Point defects in crystals that contain carbon and their calculated outward shift of the neighbours and maximum shift of a host atom

For 10 point defects in crystals that contain carbon, the outward shift of the neighbours and maximum shift of a host atom given below were obtained from MEAM calculations performed with LAMMPS.

```
crystal	crystal structure	defect	mean outward shift of neighbours (Å)	max. shift of a host atom (Å)
NbC	I4/mmm	Nb vacancy, −0.8% biaxial strain in the (001) plane, cell of 31 atoms	-0.015	0.06
Nb4C3	R-3m	Nb vacancy (3-fold site), cell of 27 atoms	-0.039	0.08
Si13C3	Pm	Si vacancy (site 4 of 13), cell of 31 atoms	0.014	0.09
Si2C3	I-4m2	C vacancy (site 4 of 4), cell of 49 atoms	-0.168	0.17
SiC	P6_3mc	C vacancy (site 1 of 2), cell of 31 atoms	-0.162	0.21
Si7C	P-4m2	Si-on-C antisite, cell of 32 atoms	0.212	0.22
Si5C	P3m1	Si vacancy (site 1 of 5), cell of 23 atoms	0.023	0.26
Si3C	P3m1	Si vacancy (site 5 of 6), −0.5% biaxial strain in the (0001) plane, cell of 31 atoms	-0.188	0.36
Si4C	R3m	Si vacancy (site 8 of 8), cell of 29 atoms	-0.220	0.44
Si5C3	P-43m	C vacancy, cell of 31 atoms	0.012	0.49
```

We find no systematic dependence of the outward shift of the neighbours on the maximum shift of a host atom among these crystals. Among the crystals considered, the Si-on-C antisite in Si7C has the largest outward shift of the neighbours (0.212 Å) and the Si vacancy in Si4C the smallest (-0.220 Å).